Calculated values of substitution energy, distance to the site's neighbours, change in volume per atom and density of states near the Fermi level for point defects in crystals that contain calcium

Calculations with PBEsol in GPAW gave the substitution energy, distance to the site's neighbours, change in volume per atom and density of states near the Fermi level of 6 point defects in crystals that contain calcium, which are listed in the table.

```
crystal   crystal structure                      defect  substitution energy (eV)  mean distance to neighbours (Å)  change in volume (%)  DOS within 0.4 eV of the Fermi level (states/eV per atom)
CaGe2                P6_3mc  In-doped, cell of 24 atoms                     0.300                             2.64                 1.613                                                       0.12
CaAl2           cubic Laves  Ge-doped, cell of 24 atoms                    -0.328                             2.84                -0.555                                                       0.48
CaBe2Ge2             P4/nmm  Ga-doped, cell of 30 atoms                     0.608                             2.38                 0.066                                                       0.17
Ca3VAs2C              P-6m2  Lu-doped, cell of 28 atoms                    -1.690                             2.42                 4.359                                                       0.62
CaCu5                P6/mmm  Zr-doped, cell of 36 atoms                     0.523                             3.05                -1.415                                                       0.44
CaGaGe             P6_3/mmc  As-doped, cell of 36 atoms                    -0.055                             2.59                 0.294                                                       0.24
```

Crystals with a higher substitution energy mostly had a lower density of states near the Fermi level. An exception appeared between Ga-doped CaBe2Ge2 and In-doped CaGe2. The substitution energy was 0.608 eV for Ga-doped CaBe2Ge2 and 0.300 eV for In-doped CaGe2, but the density of states near the Fermi level was 0.17 states/eV per atom and 0.12 states/eV per atom, so the density of states near the Fermi level of Ga-doped CaBe2Ge2 was higher. For the 3 entries that contain germanium, the mean substitution energy came to 0.284 eV. For the others it came to -0.498 eV.